Using PBEsol in Quantum ESPRESSO, maximum atomic spin moment and gap between filled and empty levels were calculated for 18 point defects in crystals that contain sulfur, and the table gives the results.

```
crystal     crystal structure                                     defect  max. spin moment of an atom (μB)  gap between filled and empty levels (eV)
Na3AuS2                  R-3c                                   12.5% As                               0.2                                     0.000
Zn2TeS                    R3m                 In-doped, cell of 28 atoms                               0.2                                     0.000
Cu2ZnSnS4                 I-4                 Co-doped, cell of 32 atoms                               1.6                                     0.000
Sc2SO2               P6_3/mmc               Sc vacancy, cell of 29 atoms                               0.1                                     0.000
ZrSO                    P2_13                                    12.5% N                               0.3                                     0.000
HfSnS4                   Imma                 Cr-doped, cell of 24 atoms                               2.2                                     0.000
MgZn4S5                   R3m                                    6.67% P                               0.3                                     0.000
Y2MgS4                 spinel                 Ti-doped, cell of 28 atoms                               0.6                                     0.000
CdS                  wurtzite                 Ni-doped, cell of 36 atoms                               1.2                                     0.000
CrCuS2                    R3m                 Te-doped, cell of 28 atoms                               2.6                                     0.104
KLaSiS4                P2_1/m                                   12.5% Cl                               0.1                                     0.151
Zn4CdSe4S                 R3m                 Sb-doped, cell of 30 atoms                               0.2                                     0.153
GeSnS4                    I-4                 Bi-doped, cell of 30 atoms                               0.1                                     0.176
GeSeS                      Cc                                   8.33% Sb                               0.2                                     0.291
MnS                      R-3m                S vacancy, cell of 27 atoms                               3.9                                     0.404
CrCuSO                     Pm  O vacancy (site 1 of 2), cell of 31 atoms                               2.3                                     0.439
ZnCdC4S4N4                I-4                C vacancy, cell of 27 atoms                               0.6                                     0.627
MgSO4                    Pnma                                    3.12% N                               0.4                                     0.918
```

For the 3 crystals that contain copper, the mean maximum atomic spin moment comes to 2.2 μB. The other crystals give a mean of 0.7 μB. Comparing the gap between filled and empty levels with the maximum atomic spin moment row by row gives no clear pattern.